## Maximum atomic spin moment and formation energy for a set of crystals of space group R-3m

The table lists maximum atomic spin moment and formation energy for 14 crystals of space group R-3m, calculated with PBEsol in GPAW 26.7.0. Mean atomic masses come from the chemical formulas, not from the calculations.

| crystal | mean atomic mass (u) | max. spin moment of an atom (μB) | formation energy (eV/atom) |
|---|---|---|---|
| Co3Sn2 | 82.8 | 0.467 | −0.0665 |
| Mn6GaInC2 | 53.8 | 1.430 | −0.0834 |
| CaV4O8 | 28.6 | 0.968 | −2.4540 |
| Mg2Mn3AlS8 | 35.5 | 2.094 | −0.8689 |
| FePd | 81.1 | 2.847 | 0.0353 |
| MnIn2FeCu4 | 74.3 | 3.501 | 0.1293 |
| VGeN2 | 37.9 | 0.765 | −0.2273 |
| InFe6Si | 59.7 | 2.412 | −0.0734 |
| Ce2BiSb | 152.7 | 0.682 | −0.8715 |
| Fe6SiSn | 60.2 | 2.484 | −0.1425 |
| V7Fe6 | 53.2 | 0.887 | −0.1587 |
| TiNbO4 | 34.1 | 0.479 | −2.6892 |
| In2FeCu4W | 90.4 | 2.769 | 0.3403 |
| ZrMn2Ru4Mo | 87.7 | 3.257 | −0.0272 |

MnIn2FeCu4 has the largest maximum atomic spin moment in the table (3.501 μB), and Co3Sn2 has the smallest maximum atomic spin moment (0.467 μB). Sorting by formation energy roughly sorts by maximum atomic spin moment as well, with larger maximum atomic spin moments mostly among crystals of higher formation energy. The tendency fails for Co3Sn2 compared with Mg2Mn3AlS8. Its formation energy is higher (−0.0665 eV/atom against −0.8689 eV/atom), but its maximum atomic spin moment is smaller (0.467 μB against 2.094 μB).